Listed below are the density, lattice parameter a and formation energy of 10 crystals with the rock-salt structure, as calculated in SevenNet with SevenNet-l3i5. The mean atomic mass listed in the table is not a result of the calculations but follows directly from the chemical formula.

| crystal | density (g/cm³) | mean atomic mass (u) | a (Å) | formation energy (eV/atom) |
|---|---|---|---|---|
| NdO | 8.260 | 80.1 | 5.05 | -2.7324 |
| LaTe | 6.470 | 133.3 | 6.49 | -1.5959 |
| LaSe | 6.362 | 108.9 | 6.10 | -2.0019 |
| LaSb | 6.172 | 130.3 | 6.55 | -1.2929 |
| YN | 5.736 | 51.5 | 4.92 | -1.7203 |
| LaS | 5.588 | 85.5 | 5.88 | -2.1746 |
| TiC | 4.882 | 29.9 | 4.34 | -0.9056 |
| BP | 3.255 | 20.9 | 4.40 | 0.7673 |
| NaBr | 3.102 | 51.4 | 6.04 | -1.6533 |
| NaH | 1.419 | 12.0 | 4.83 | -0.1839 |

As a general tendency, rather than a rule, the crystals with a higher mean atomic mass are also those with a larger lattice parameter a. NdO departs from this tendency: its mean atomic mass is higher than that of NaBr (80.1 u against 51.4 u), yet its lattice parameter a is smaller (5.05 Å against 6.04 Å). As one element is replaced by its heavier group neighbours (LaS 5.88 Å, LaSe 6.10 Å, LaTe 6.49 Å), the lattice parameter a grows steadily.